# Table of density and mean nearest-neighbour distance for elemental crystals

This entry lists 18 elemental crystals together with their density and mean nearest-neighbour distance, which I obtained from RPBE calculations in GPAW 26.7.0.

| crystal | density (g/cm³) | mean nearest-neighbour distance (Å) |
|---|---|---|
| Si (Cmcm) | 2.08 | 2.37 |
| Fe (bcc) | 7.86 | 2.48 |
| W (bcc) | 18.72 | 2.77 |
| Si (Ia-3) | 2.47 | 2.34 |
| Au (bcc) | 17.43 | 2.90 |
| Sn (P4_32_12) | 6.02 | 2.93 |
| Ti (fcc) | 4.46 | 2.93 |
| Ta (P6/mmm) | 15.81 | 2.75 |
| Nb (fcc) | 8.13 | 2.99 |
| C (P6_3/mmc) | 3.44 | 1.55 |
| Ru (hcp) | 12.04 | 2.67 |
| Ni (bcc) | 8.64 | 2.45 |
| In (I4/mmm) | 6.73 | 3.39 |
| Nb (hcp) | 8.17 | 2.88 |
| Ir (fcc) | 21.83 | 2.74 |
| Fe (I4/mmm) | 8.19 | 2.45 |
| Sb (R-3m) | 6.11 | 2.96 |
| Ge (P6_3/mmc) | 4.90 | 2.51 |

In has the largest mean nearest-neighbour distance in the table, 3.39 Å, and C the smallest, 1.55 Å. The density and the mean nearest-neighbour distance appear unrelated here.